The table below lists the mean nearest-neighbour distance, band gap and minimum optical phonon frequency of 10 crystals of three elements, calculated with r2SCAN in the unnamed code.

```
crystal	structure	mean nearest-neighbour distance (Å)	band gap (eV)	min. optical phonon at Γ (cm⁻¹)
TlPd5Se	P4/mmm	2.643	0.000	81
Zn2CuAu	Heusler	2.638	0.000	103
AlNiCu2	F-43m	2.474	0.000	177
InCuAg	half-Heusler	2.649	0.000	113
LiFeP	P4/nmm	2.335	0.000	247
SnPb2S3	Immm	2.940	0.191	-110
Al5As4P	Imm2	2.425	1.769	82
MgZn3Te4	P3m1	2.664	1.841	32
Cs2PtCl6	Fm-3m	2.634	2.293	52
Mg8Se3S5	P3m1	2.476	3.383	29
```

The minimum optical phonon frequency ranges from -110 cm⁻¹ for SnPb2S3 up to 247 cm⁻¹ for LiFeP. In most cases, a crystal with a higher minimum optical phonon frequency has a smaller band gap, though this should be read as a tendency rather than a strict rule. Cs2PtCl6 is one case that doesn't fit. Its minimum optical phonon frequency of 52 cm⁻¹ is higher than the -110 cm⁻¹ of SnPb2S3. Its band gap of 2.293 eV is larger than the 0.191 eV of SnPb2S3. Although the minimum optical phonon frequency of TlPd5Se, 81 cm⁻¹, is close to that of Al5As4P, 82 cm⁻¹, the band gap of the two is clearly different: 0.000 eV against 1.769 eV. The phonon table uses negative numbers to mark imaginary frequencies. Wherever such a value appears, the structure is not stable in this form.